For 10 crystals that contain oxygen, we calculated the shear modulus, elastic constant C11, elastic constant C44 and mean nearest-neighbour distance with rigid-ion Morse, using LAMMPS. The results are given below.

```
crystal               structure  shear modulus (GPa)  C11 (GPa)  C44 (GPa)  mean nearest-neighbour distance (Å)
SrO                   NiAs type                38.08     112.49      38.25                                 2.58
CaZn3O4                   P-43m                19.73     139.68      28.19                                 2.02
Mg2Zn3O5                  I-4m2                34.57     207.50      63.67                                 1.97
MgZn6O7                     R3m                36.73     218.99      31.90                                 1.96
Ca3ZnO4                   Pm-3m                70.61     269.74      52.58                                 2.34
Mg2ZrTiO6                P4/mmm                93.12     299.70      72.19                                 2.09
Mg5Zn2O7                 I4/mmm               103.87     314.84     109.91                                 2.10
Co2Ni3O5                   R-3m               106.67     325.20     102.46                                 2.10
Mg4Ti2SiGeO12                R3                81.85     346.91      58.57                                 1.88
SrZrO3         cubic perovskite               100.93     401.22      71.94                                 2.25
```

SrZrO3 has the highest elastic constant C11 in the table, and SrO has the lowest elastic constant C11. The shear modulus mostly increases together with the elastic constant C11. Mg2Zn3O5 departs from this trend. Its elastic constant C11 is higher than that of SrO (207.50 GPa against 112.49 GPa), yet its shear modulus is lower (34.57 GPa against 38.08 GPa).